### Mean nearest-neighbour distance and minimum direct gap, films with (010) faces

Below are mean nearest-neighbour distance and minimum direct gap of 9 films with (010) faces. All values were calculated with PBEsol in CP2K 2026.2.

```
crystal        crystal structure    film  mean nearest-neighbour distance (Å)  minimum direct gap (eV)
In6SbAs5(010)                 Cm  13.1 Å                                2.663                     0.42
Sr2PdO3(010)                Immm   4.0 Å                                2.138                     0.58
ZnCdO2(010)               Pmc2_1  12.0 Å                                2.005                     0.43
LaTaO4(010)                 P2/c  11.3 Å                                1.975                     4.06
GeSnO4(010)                 Cmmm  13.3 Å                                1.958                     0.62
Ta2O5(010)                  Cmmm  13.0 Å                                1.917                     2.07
NbGaO4(010)                 P2/c  16.7 Å                                1.910                     2.78
HfSiO4(010)                 Cmmm   6.5 Å                                1.828                     2.10
V2CdO6(010)                 C2/m   3.6 Å                                1.747                     2.53
```

LaTaO4(010) has the largest minimum direct gap at 4.06 eV. In6SbAs5(010) has the smallest minimum direct gap at 0.42 eV. A larger minimum direct gap generally goes with a smaller mean nearest-neighbour distance here, though not in every case. LaTaO4(010) and HfSiO4(010) go against this: LaTaO4(010) has the larger minimum direct gap (4.06 eV against 2.10 eV) but the larger mean nearest-neighbour distance (1.975 Å against 1.828 Å).